This table gives minimum direct gap and ionisation energy for 11 films that contain phosphorus, all values calculated with LDA in CP2K 2026.2. All structures are those obtained by prior relaxation with PBE.

```
crystal	crystal structure	film	minimum direct gap (eV)	ionisation energy (eV)
AlIn2AsP2(11-20)	P3m1	4.2 Å	1.9	5.696
Al2Ga3P5(100)	I-4m2	5.8 Å	0.6	5.671
InP(110)	–	8 Å, P at the surface	1.1	5.410
Ga6As5P(010)	Cm	6.1 Å	0.7	5.169
Al4GaAsP4(010)	Cm	3.9 Å	2.2	6.013
AlP(11-20)	wurtzite	7.8 Å	1.9	6.016
Ga3As2P(010)	Imm2	18.0 Å	0.8	5.014
Ga5As4P(11-20)	R3m	8.1 Å	1.2	5.114
AlGaPN(11-20)	P3m1	5.2 Å	1.5	5.540
K2Pb2SbP(11-20)	P3m1	4.4 Å	0.9	3.825
Al2Ga2AsP3(11-20)	R3m	3.9 Å	2.1	5.873
```

K2Pb2SbP(11-20) has the lowest ionisation energy (3.825 eV), and AlP(11-20) the highest (6.016 eV). Crystals with a larger minimum direct gap generally have a higher ionisation energy. Although the minimum direct gap of Ga5As4P(11-20) is larger than that of Al2Ga3P5(100) (1.2 eV against 0.6 eV), its ionisation energy is lower (5.114 eV against 5.671 eV).